## Computed density and band gap for a set of crystals that contain caesium

The table contains 16 crystals that contain caesium. For each crystal it shows the density and band gap, calculated with HSE06 in VASP.

| crystal | structure | density (g/cm³) | band gap (eV) |
|---|---|---|---|
| CsBaI3 | Cmcm | 4.01 | 4.8 |
| CsNbO3 | P4mm | 5.03 | 3.1 |
| CsPbIBr2 | Pmn2_1 | 4.88 | 3.6 |
| CsPbBr3 | Pnma | 4.87 | 3.7 |
| CsRb3Pb4Br12 | Im-3m | 4.30 | 2.3 |
| CsSnI3 | Cmcm | 4.53 | 2.4 |
| CsPbBr3 | cubic perovskite | 4.54 | 2.3 |
| Cs2AgBiCl6 | Fm-3m | 4.09 | 2.9 |
| Cs2Pb2O3 | R-3m | 6.22 | 2.1 |
| Cs3RbPb4Br12 | Im-3m | 4.46 | 2.3 |
| CsCdF3 | cubic perovskite | 5.45 | 5.3 |
| CsZnP | P-6m2 | 4.43 | 1.5 |
| CsNa2Sb | Heusler | 3.80 | 1.2 |
| Cs4Pb4I9Br3 | Pm | 4.98 | 3.3 |
| CsNa2Bi | Heusler | 4.70 | 0.6 |
| Cs2Sn2O3 | R-3m | 4.91 | 1.7 |

Of all crystals in the table, Cs2Pb2O3 has the highest density and CsNa2Sb the lowest. There is no clear trend linking the density to the band gap in this set of crystals. Averaged over the 3 crystals that contain oxygen, the density is 5.39 g/cm³. Averaged over the rest, it is 4.54 g/cm³.